**Surface energy and band gap of films that contain strontium**

Here we have 8 films that contain strontium, and for each of them the surface energy and band gap as calculated with PBEsol. The calculations were run in Quantum ESPRESSO.

```
crystal,crystal structure,film,surface energy (J/m²),band gap (eV)
SrB6(110),Pm-3m,5.9 Å,2.972,0.0
SrO(110),rock salt,3.6 Å,0.948,1.9
SrCaNi4As4(010),C2/m,4.1 Å,0.931,0.0
SrMoSnO6(11-20),P312,8.0 Å,0.858,1.5
SrCa4S5(11-20),R-3m,4.0 Å,0.811,2.9
Ba2Sr2P2O(100),I4/mmm,9.6 Å,0.662,0.7
Ba4Sr(100),I4/m,16.2 Å,0.395,0.0
BaSrZnAs2(11-20),P3m1,8.7 Å,0.384,0.9
```

Between the band gap and the surface energy there is no clear relation in this table. Of all the crystals listed, SrB6(110) has the highest surface energy (2.972 J/m²) and BaSrZnAs2(11-20) the lowest (0.384 J/m²).